## Net spin moment per atom, formation energy and volume per atom of crystals of space group Ibam

Data: net spin moment per atom, formation energy and volume per atom of 10 crystals of space group Ibam, each value calculated in VASP with PBE+U.

```
crystal     net moment per atom (μB)  formation energy (eV/atom)  volume per atom (Å³)
Rb2Na3CrO4                      0.30                      −1.595                 19.13
Cs2Na3CoO4                      0.00                      −1.475                 19.43
Gd2Ir3Si5                       0.00                      −0.958                 16.94
Gd2Rh3Si5                       0.00                      −0.954                 16.74
Gd2Pd3Si5                       0.00                      −0.798                 17.34
Gd2Co3Si5                       1.46                      −0.737                 15.11
Gd2Mo4Si5                       1.29                      −0.512                 16.56
Gd2FeC4                         2.00                      −0.227                 13.45
Gd2OsC4                         2.01                      −0.146                 14.37
Eu2FeB4                         2.38                       0.404                 17.96
```

In most cases, a crystal whose net spin moment per atom is larger also has a higher formation energy. Rb2Na3CrO4 and Gd2Rh3Si5 run against this tendency. Rb2Na3CrO4 has the larger net spin moment per atom, 0.30 μB against 0.00 μB, but its formation energy, −1.595 eV/atom, is lower than the −0.954 eV/atom of Gd2Rh3Si5.